### Crystals that contain molybdenum, calculated shear modulus, Poisson's ratio, volume per atom and density

Calculated shear modulus, Poisson's ratio, volume per atom and density for 10 crystals that contain molybdenum. Method PET-MAD-S 1.6+D3(BJ), program UPET.

```
crystal     structure  shear modulus (GPa)  Poisson's ratio  volume per atom (Å³)  density (g/cm³)
Mo4TeSe4S3         Cm                29.38             0.22                  20.2             6.33
WMoTeS3            Cm                32.54             0.25                  19.7             7.09
W3MoS2O6           Cm                53.00             0.30                  13.3             8.42
W2MoSeS5           Cm                39.06             0.23                  18.3             7.10
WMoO4              Cm                71.46             0.24                  11.6             8.24
W3MoO8           Imm2                59.53             0.24                  11.7             9.14
W3MoTe4Se4       Pmm2                22.85             0.24                  23.4             8.72
WMoSe3S            Pm                34.51             0.21                  20.1             7.55
MoAsBr            R3m                26.13             0.30                  20.5             6.76
MoPBr          P6_3mc                32.68             0.25                  19.4             5.92
```

Checked Poisson's ratio against shear modulus: no clear connection in these data. Crystals that contain selenium: 4, mean Poisson's ratio 0.23. All others: mean 0.26.